## Density and volume per atom across crystals that contain calcium

The table lists the density and volume per atom of 9 crystals that contain calcium, calculated with SevenNet-0 in SevenNet 0.13.0. The mean atomic mass does not come from the calculations. It follows directly from the formula.

```
crystal                    mean atomic mass (u)  density (g/cm³)  volume per atom (Å³)
CaLi2 (I4_1/amd)                             18            1.086                 27.50
RbCaF3 (cubic perovskite)                    37            3.283                 18.47
CaMgO2 (Imma)                                24            3.340                 11.98
CaZn5Cd2O8 (P3m1)                            45            5.272                 14.17
BaCa2PbO (P4/mmm)                            88            5.285                 27.69
CaCdO2 (P4/nmm)                              46            5.504                 13.91
CaIrSi3 (I4mm)                               63            5.968                 17.61
CaHfAl2O6 (Imm2)                             37            6.024                 10.16
CaZrNi2Sb2 (R3m)                             82            6.508                 20.93
```

In general, where the density is higher, the mean atomic mass is higher too. The trend fails for CaHfAl2O6 against BaCa2PbO: CaHfAl2O6 leads in density (6.024 g/cm³ against 5.285 g/cm³), but its mean atomic mass is lower (37 u against 88 u).

Although BaCa2PbO has heavier atoms than CaHfAl2O6, it has the lower density. The volume per atom explains this fully: 27.69 Å³ for BaCa2PbO against 10.16 Å³ for CaHfAl2O6. Density equals mean atomic mass over volume per atom, so the larger volume outweighs the heavier atoms. CaZn5Cd2O8 and BaCa2PbO agree closely in density at 5.272 g/cm³ and 5.285 g/cm³, but their mean atomic masses of 45 u and 88 u are clearly apart.